Below are calculated net spin moment per atom and band gap for 6 crystals that contain iron. The calculations used AM05+U and ran in VASP. These calculations start from structures that were already relaxed with PBE. One column needs no calculation. The mean atomic mass comes straight from the formula.

| crystal | net moment per atom (μB) | mean atomic mass (u) | band gap (eV) |
|---|---|---|---|
| CaFePbBiO6 (F-43m) | 0.374 | 61 | 0.000 |
| ZnFeC2O6 (R-3) | 0.400 | 24 | 0.000 |
| CaTaFePbO6 (F-43m) | 0.499 | 58 | 1.687 |
| FeCuC2O6 (R-3) | 0.500 | 24 | 0.287 |
| CaNbFePbO6 (F-43m) | 0.500 | 49 | 1.484 |
| Cs2Fe2I3Cl3 (Cm) | 0.800 | 86 | 2.165 |

Cs2Fe2I3Cl3 has the largest net spin moment per atom in the table, at 0.800 μB. CaFePbBiO6 has the smallest, at 0.374 μB. Crystals with a larger net spin moment per atom mostly have a larger band gap as well. The rule is not strict, though. FeCuC2O6 and CaTaFePbO6 go against the trend. The net spin moment per atom is 0.500 μB for FeCuC2O6 and 0.499 μB for CaTaFePbO6. But the band gap is 0.287 eV for FeCuC2O6 and 1.687 eV for CaTaFePbO6, so it is smaller for FeCuC2O6. Similar net spin moment per atom does not mean similar band gap. CaTaFePbO6 and FeCuC2O6 show this, with a net spin moment per atom of 0.499 μB and 0.500 μB but a band gap of 1.687 eV and 0.287 eV.